The values in the table are computed ones: the density and maximum atomic spin moment of 13 crystals that contain manganese, from rev-vdW-DF2 runs in VASP.

```
crystal             density (g/cm³)  max. spin moment of an atom (μB)
MnNi2Cl6 (C2/m)               3.485                              4.41
MnBr2 (R-3m)                  4.484                              4.40
MnZnPBr (R3m)                 4.689                              4.23
MnTe (zinc blende)            4.862                              4.24
MnInPCl (R3m)                 4.897                              2.76
MnGe3Se3S (Pm)                5.251                              4.27
MnMoAs2Cl2 (Cm)               5.301                              2.63
TiMnSe3 (R3m)                 5.477                              3.87
MnSnN2 (P3m1)                 5.688                              2.22
MnAsTe3 (C2/m)                6.247                              2.66
CaMnCo10 (P6/mmm)             7.383                              3.77
Mn2PbP2 (P6_3/mmc)            7.668                              2.29
Mn3Ge (Pm-3n)                 8.626                              0.70
```

The maximum atomic spin moment spans the range from 0.70 μB for Mn3Ge to 4.41 μB for MnNi2Cl6. If you compare two crystals from the table, the one with the higher density usually has the smaller maximum atomic spin moment. Compare CaMnCo10 with MnMoAs2Cl2. Although CaMnCo10 has a higher density (7.383 g/cm³ versus 5.301 g/cm³), its maximum atomic spin moment is larger (3.77 μB versus 2.63 μB). MnGe3Se3S and MnZnPBr do not follow the tendency either. With 5.251 g/cm³ for MnGe3Se3S and 4.689 g/cm³ for MnZnPBr, the density is higher for MnGe3Se3S, while the maximum atomic spin moment is larger for MnGe3Se3S, at 4.27 μB against 4.23 μB.